The table below lists the mean nearest-neighbour distance and degree of spin polarisation near the Fermi level of 9 crystals that contain ruthenium, calculated with PBE in VASP. The mean atomic mass is given by the formula alone, so it is not a calculated result.

```
crystal             structure  mean nearest-neighbour distance (Å)  mean atomic mass (u)  degree of spin polarisation (%)
Co3Ni3Ru2                P4mm                                 2.53                  69.4                                6
TaInCoRu                 P4mm                                 2.68                 113.9                                6
CoRu4                   P-3m1                                 2.60                  92.6                               11
Fe2Ni3Pd2Ru              Pmm2                                 2.53                  75.2                               11
Co2PdRuGe4                 Pm                                 2.42                  77.0                               16
AlRuO3       cubic perovskite                                 2.01                  35.2                               23
CaRuO3                 I4/mcm                                 2.08                  37.8                               43
ScRu2BiO6                  R3                                 2.10                  55.2                               56
MnCo2RuGe2              P-3m1                                 2.47                  69.9                               71
```

Crystals with a higher degree of spin polarisation near the Fermi level mostly have a smaller mean nearest-neighbour distance. This does not hold for MnCo2RuGe2 and AlRuO3. Although MnCo2RuGe2 has a higher degree of spin polarisation near the Fermi level, 71 % against 23 %, its mean nearest-neighbour distance of 2.47 Å is larger than the 2.01 Å of AlRuO3.